For 10 crystals of space group P2_1/c, the effective electron mass and minimum direct gap given here were calculated with PBEsol, using VASP 6.6.1. Such calculations leave open whether all of these crystals are accessible in practice. Some of them exist only as theoretical structures.

| crystal | electron mass (mₑ) | minimum direct gap (eV) |
|---|---|---|
| CuP2 | 0.663 | 0.81 |
| La2YScO6 | 1.488 | 4.23 |
| La2ZrPbO6 | 0.713 | 1.06 |
| K2SnCl6 | 0.743 | 2.87 |
| YScGa2O6 | 0.377 | 2.27 |
| BaPS3 | 1.236 | 3.06 |
| HgPtO2 | 1.356 | 0.96 |
| Na3LuF6 | 0.555 | 5.50 |
| Sn2O3 | 0.961 | 1.38 |
| RbHSO4 | 0.515 | 5.61 |

No consistent relation between the minimum direct gap and the effective electron mass can be seen in these data. At the upper end of the minimum direct gap values stands RbHSO4, with 5.61 eV. At the lower end stands CuP2, with 0.81 eV.